A computational survey of formation energy, volume per atom and density in crystals that contain gold

Calculated values of the formation energy, volume per atom and density are presented for 6 crystals that contain gold. The calculations were carried out with GPAW 26.7.0 at the PBE level. The mean atomic mass listed in the table is obtained from the composition alone and not from the calculations.

| crystal | formation energy (eV/atom) | volume per atom (Å³) | density (g/cm³) | mean atomic mass (u) |
|---|---|---|---|---|
| AuBi4 (Ccce) | 0.0209 | 30.65 | 11.2 | 206.6 |
| Cu2AgAu3Sn2 (Pm) | −0.0401 | 18.24 | 12.1 | 132.9 |
| Cu3Au3Sn2 (R-3m) | 0.0232 | 17.38 | 12.2 | 127.4 |
| YAuGe (P6_3mc) | −0.8648 | 21.22 | 9.4 | 119.5 |
| AlAu (R-3m) | −0.3031 | 17.55 | 10.6 | 112.0 |
| Cu2AuSn (Heusler) | 0.0125 | 16.40 | 11.2 | 110.7 |

The volume per atom is largest for AuBi4, at 30.65 Å³, and smallest for Cu2AuSn, at 16.40 Å³. In broad terms, the volume per atom tends to be larger where the mean atomic mass is higher. Cu2AgAu3Sn2 and YAuGe run counter to this tendency. The mean atomic mass of Cu2AgAu3Sn2 (132.9 u) exceeds that of YAuGe (119.5 u), whereas the volume per atom of Cu2AgAu3Sn2 (18.24 Å³) is smaller than that of YAuGe (21.22 Å³). A mean volume per atom of 17.34 Å³ is obtained for the 3 crystals that contain tin, as opposed to 23.14 Å³ for the rest of the set.